## Computed values for sheets that contain gallium: band gap and layer spacing

I calculated the band gap and layer spacing of 17 sheets that contain gallium with PBE+D3(BJ), using GPAW, and put the results in the table below.

```json
[
  {"crystal": "GaInS2", "form": "turned 180°, S over S", "band gap (eV)": 1.631, "layer spacing (Å)": 8.59},
  {"crystal": "Ga2SeS", "form": "parallel, S over Ga", "band gap (eV)": 1.679, "layer spacing (Å)": 7.82},
  {"crystal": "GaSBr", "form": "2 layers", "band gap (eV)": 1.406, "layer spacing (Å)": 7.76},
  {"crystal": "Ga3SeS2", "form": "3 layers", "band gap (eV)": 1.544, "layer spacing (Å)": 7.81},
  {"crystal": "GaInSe3", "form": "3 layers", "band gap (eV)": 0.000, "layer spacing (Å)": 9.55},
  {"crystal": "GaTe", "form": "turned 180°, Te over a hollow", "band gap (eV)": 0.880, "layer spacing (Å)": 8.23},
  {"crystal": "Ga5In3Se8", "form": "2 layers", "band gap (eV)": 1.241, "layer spacing (Å)": 8.12},
  {"crystal": "GaInSe2", "form": "turned 180°, Se over a hollow", "band gap (eV)": 1.033, "layer spacing (Å)": 8.12},
  {"crystal": "GaTlTeSe", "form": "turned 180°, Te over a hollow", "band gap (eV)": 0.000, "layer spacing (Å)": 8.18},
  {"crystal": "Ga3InSe4", "form": "2 layers", "band gap (eV)": 1.283, "layer spacing (Å)": 8.08},
  {"crystal": "GaIn3S4", "form": "2 layers", "band gap (eV)": 1.443, "layer spacing (Å)": 8.00},
  {"crystal": "GaSbTeSe2", "form": "3 layers", "band gap (eV)": 0.000, "layer spacing (Å)": 9.42},
  {"crystal": "GaCuI4", "form": "2 layers", "band gap (eV)": 0.000, "layer spacing (Å)": 6.64},
  {"crystal": "GaInTeSe", "form": "parallel, Se over Ga", "band gap (eV)": 1.063, "layer spacing (Å)": 8.31},
  {"crystal": "GaAuS2", "form": "4 layers", "band gap (eV)": 0.000, "layer spacing (Å)": 6.26},
  {"crystal": "Ga3InSe2S2", "form": "2 layers", "band gap (eV)": 1.578, "layer spacing (Å)": 7.99},
  {"crystal": "Ga8Se7S", "form": "2 layers", "band gap (eV)": 1.525, "layer spacing (Å)": 7.94}
]
```

As far as I can tell, the band gap doesn't follow the layer spacing here, in either direction. The layer spacing of GaInSe2 (8.12 Å) is very close to that of GaTlTeSe (8.18 Å). Their band gap is not: I get 1.033 eV and 0.000 eV.